**Results for aluminium-doped crystals: change in volume per atom and distance to the site's neighbours**

In this table you will find 18 aluminium-doped crystals. I computed their change in volume per atom and distance to the site's neighbours with PET-OMat-S, running UPET.

```
crystal     crystal structure                      defect  change in volume (%)  mean distance to neighbours (Å)
MoSiC2                 P6_3mc  Al-doped, cell of 32 atoms                   1.1                           2.0034
Si11Ge3                   R3m  Al-doped, cell of 42 atoms                   0.8                           2.4454
Si2Ge                    C2/m  Al-doped, cell of 24 atoms                   0.8                           2.4327
Si7Ge                     R3m  Al-doped, cell of 32 atoms                   0.7                           2.4155
Si7Ge8Sn                   Cm  Al-doped, cell of 32 atoms                   0.6                           2.4742
Co                        hcp  Al-doped, cell of 36 atoms                   0.6                           2.5199
ZrTiSi2Ge2                 C2  Al-doped, cell of 36 atoms                   0.5                           2.9812
Hf3Ge2                 P4/mbm  Al-doped, cell of 30 atoms                   0.4                           2.8014
Si2GeC                    R3m  Al-doped, cell of 32 atoms                   0.4                           2.1172
Ga5In3Sb8                  Pm  Al-doped, cell of 32 atoms                   0.0                           2.7451
Li2GaAu                 F-43m  Al-doped, cell of 32 atoms                  -0.2                           2.6968
GaN               zinc blende  Al-doped, cell of 32 atoms                  -0.6                           1.9096
MgZn2CdO4                  Pm  Al-doped, cell of 32 atoms                  -0.7                           1.8073
InTe                rock salt  Al-doped, cell of 32 atoms                  -0.8                           2.9517
Sc2GaInO6                  R3  Al-doped, cell of 40 atoms                  -0.9                           1.9799
NaAgSn               P6_3/mmc  Al-doped, cell of 36 atoms                  -1.0                           3.0893
CrO2                 P4_2/mnm  Al-doped, cell of 24 atoms                  -1.2                           1.9131
MgHfN2                  I-42d  Al-doped, cell of 32 atoms                  -1.9                           1.9408
```

I find the largest distance to the site's neighbours for Al-doped NaAgSn, at 3.0893 Å, and the smallest for Al-doped MgZn2CdO4, at 1.8073 Å. A plot of change in volume per atom against distance to the site's neighbours for these crystals would show no clear trend. For Al-doped ZrTiSi2Ge2 and Al-doped InTe the distance to the site's neighbours is nearly the same, 2.9812 Å and 2.9517 Å, whereas the change in volume per atom is clearly different, 0.5 % and -0.8 %. If I average the distance to the site's neighbours over the 3 crystals that contain oxygen, I get 1.9001 Å. For the rest the mean is 2.5016 Å.